## Crystals with the rutile structure and their volume per atom, lattice parameter c and minimum optical phonon frequency

We calculated the volume per atom, lattice parameter c and minimum optical phonon frequency of 13 crystals with the rutile structure with PET-OMAD-S, using UPET. The results are given in the table.

```
crystal  volume per atom (Å³)   c (Å)  min. optical phonon at Γ (cm⁻¹)
K2O                    25.192  4.1775                            62.82
RhSe2                  20.076  3.8891                          -117.05
RhS2                   17.080  3.7159                          -105.40
NbO2                   11.673  2.8782                            87.09
MgF2                   10.983  3.0626                           -31.97
WO2                    10.980  2.6748                           143.59
OsO2                   10.514  3.1828                           155.20
TiO2                   10.316  2.9373                            13.43
RuO2                   10.292  3.1006                           156.43
MgH2                   10.028  3.0056                           177.27
VO2                     9.501  2.7458                          -117.15
SiO2                    7.864  2.6806                           191.37
BeH2                    5.568  2.3013                           205.01
```

Crystals with a larger volume per atom mostly have a larger lattice parameter c as well. The tendency does not hold for NbO2 and RuO2. Although the volume per atom of NbO2 is larger (11.673 Å³ against 10.292 Å³), its lattice parameter c is smaller (2.8782 Å against 3.1006 Å). At 25.192 Å³, the volume per atom of K2O is the largest in the set. The volume per atom of BeH2 is the smallest, at 5.568 Å³. The table lists imaginary frequencies as negative numbers. Where one appears, the structure is unstable as given.